## A table of volume per atom and density for crystals of space group Pa-3

The following table collects volume per atom and density for 10 crystals of space group Pa-3. These are calculated values, obtained with SevenNet-0 using SevenNet 0.13.0. We should keep in mind that the mean atomic mass is taken from the formula. It is not a calculated result.

| crystal | volume per atom (Å³) | density (g/cm³) | mean atomic mass (u) |
|---|---|---|---|
| MgO2 | 9.812 | 3.2 | 18.8 |
| ZnN2O6 | 12.352 | 2.8 | 21.0 |
| SnO2 | 11.555 | 7.2 | 50.2 |
| RuS2 | 15.082 | 6.1 | 55.1 |
| PdAs2 | 18.875 | 7.5 | 85.4 |
| PtP2 | 15.870 | 9.0 | 85.7 |
| PdSe2 | 20.265 | 7.2 | 88.1 |
| MgTe2 | 30.078 | 5.1 | 93.2 |
| TaTe2 | 26.726 | 9.0 | 145.4 |
| PtSb2 | 23.553 | 10.3 | 146.2 |

There is a tendency in the table for the mean atomic mass to be higher where the volume per atom is larger. We should not read too much into this tendency. For MgTe2 the volume per atom is 30.078 Å³ and for PtSb2 it is 23.553 Å³, so MgTe2 has the larger volume per atom. Its mean atomic mass, however, is lower, at 93.2 u against 146.2 u. If we take the 3 crystals that contain oxygen, their mean volume per atom is 11.240 Å³. For the remaining crystals it is 21.493 Å³.